This table contains 8 crystals of three elements. Their minimum optical phonon frequency, maximum zone-centre phonon frequency without LO shift, density and band gap were not taken from experiment but calculated with PBEsol in VASP 6.6.1.

| crystal | min. optical phonon at Γ (cm⁻¹) | max. phonon at Γ, no LO shift (cm⁻¹) | density (g/cm³) | band gap (eV) |
|---|---|---|---|---|
| GaAl3N4 (R-3m) | 149.8 | 806.66 | 5.0 | 3.06 |
| Li2InAg (F-43m) | 126.9 | 353.40 | 5.8 | 0.00 |
| AgReO4 (I4_1/a) | 63.8 | 912.68 | 7.4 | 1.80 |
| Li2GaAu (F-43m) | 133.8 | 401.01 | 8.1 | 0.00 |
| Ca2CdO3 (P-3m1) | 108.8 | 489.56 | 5.0 | 2.39 |
| NaLi2As (Heusler) | 154.5 | 328.38 | 2.9 | 1.05 |
| AuSiB (P6_3/mmc) | -161.7 | 753.81 | 9.5 | 0.00 |
| Mg3CdS4 (P-43m) | 78.5 | 340.37 | 2.8 | 2.62 |

When the table is divided into the 3 crystals that contain lithium and the rest, mean values of the band gap of 0.35 eV and 1.97 eV are found. In general, a higher density goes with a smaller band gap in this table, although the relation does not hold for every pair. One deviation is found for GaAl3N4 and NaLi2As. The density is 5.0 g/cm³ for GaAl3N4 and 2.9 g/cm³ for NaLi2As, while the band gap is 3.06 eV and 1.05 eV, so the band gap of GaAl3N4 is larger despite its higher density. The phonon frequencies are tabulated with imaginary values written as negative numbers. Any negative value therefore marks the structure as unstable in this form.